Crystals of space group I-42m that contain tin, calculated Young's modulus and formation energy

UPET calculations with PET-MAD-S 1.6 give the Young's modulus and formation energy listed here for 6 crystals of space group I-42m that contain tin. The mean atomic mass is not a calculated result. It follows from the formula.

```
crystal,mean atomic mass (u),Young's modulus (GPa),formation energy (eV/atom)
Ag2HgSnSe4,106.4,28.5,-0.288
In2Ag7Au5Sn2,137.9,38.6,-0.044
BeAg2SnSe4,82.4,51.7,-0.433
BeAg2SnS4,59.0,61.7,-0.550
Si2GeSn5,90.3,64.6,0.107
Cu2ZnSnS4,54.9,76.8,-0.602
```

A higher formation energy is mostly found in crystals whose mean atomic mass is higher. The trend fails for Ag2HgSnSe4 against Si2GeSn5. Mean atomic mass: 106.4 u and 90.3 u. Formation energy: -0.288 eV/atom and 0.107 eV/atom. So Ag2HgSnSe4 has the higher mean atomic mass, yet its formation energy is lower. Formation energy ranges from -0.602 eV/atom for Cu2ZnSnS4 to 0.107 eV/atom for Si2GeSn5.